### Calculated Debye temperature, Poisson's ratio and shear modulus of crystals that contain nickel

Listed below are the Debye temperature, Poisson's ratio and shear modulus of 11 crystals that contain nickel, as calculated with PET-OMat-S in UPET.

```
crystal	structure	elastic Debye temperature (K)	Poisson's ratio	shear modulus (GPa)
Mn2Fe2Co10NiPd	I4/mmm	434.03	0.22	78.3
Co3Ni	C2/m	489.63	0.26	96.7
NiRuSi2	Pmc2_1	542.30	0.27	102.3
NiIr	Pmmn	397.17	0.29	127.3
CoNi2Pt	Cmmm	398.61	0.29	96.4
CoNi3Pt2	C2/m	374.29	0.30	94.0
FeNi2Ir	P-3m1	387.47	0.32	88.8
MgNi2Sn	Heusler	341.57	0.32	46.4
Co3Ni3Pd4	Cm	338.74	0.35	56.6
TiZnNi2	Pmmm	339.79	0.37	41.9
NiAgAsBr	R3m	172.69	0.39	12.9
```

In most cases, the Debye temperature is higher where the shear modulus is higher. The tendency does not hold for NiIr and Mn2Fe2Co10NiPd. With a shear modulus of 127.3 GPa, NiIr exceeds Mn2Fe2Co10NiPd (78.3 GPa), but its Debye temperature, 397.17 K, is lower than that of Mn2Fe2Co10NiPd, 434.03 K. The highest shear modulus in the table is found for NiIr (127.3 GPa), and the lowest shear modulus for NiAgAsBr (12.9 GPa).